What this table holds is the density, formation energy and mean nearest-neighbour distance of 11 crystals that contain platinum. None of it is measured: every value comes from PBEsol calculations run in VASP 6.6.1.

```
crystal               density (g/cm³)  formation energy (eV/atom)  mean nearest-neighbour distance (Å)
La9Pd4Pt2 (P1)                    8.6                       −0.71                                2.957
TiAl8Pt3 (C222)                   7.1                       −0.50                                2.619
AlCu2Pt (R3m)                    11.2                       −0.42                                2.487
Pd5PtSi3 (Amm2)                  10.7                       −0.77                                2.444
CoPtSeO (R3m)                    10.7                       −0.34                                2.049
Ni2Pd2PtRuSi3 (Amm2)             10.2                       −0.64                                2.341
Ni4Pt3IrSi8 (Pm)                  9.6                       −0.66                                2.328
Zn3Pt3Ge2 (R3m)                  11.8                       −0.22                                2.491
VPt2Si3 (Pmc2_1)                 10.3                       −0.69                                2.428
GaPt9Sn2 (P-3m1)                 18.3                       −0.42                                2.777
AuPt3 (C2/c)                     21.0                        0.05                                2.766
```

Of all the crystals here, the density is highest for AuPt3 (21.0 g/cm³) and lowest for TiAl8Pt3 (7.1 g/cm³). There is a tendency here: where the density is higher, the formation energy is usually higher too. An exception is Pd5PtSi3: its density is higher than that of TiAl8Pt3 (10.7 g/cm³ against 7.1 g/cm³), yet its formation energy is lower (−0.77 eV/atom against −0.50 eV/atom).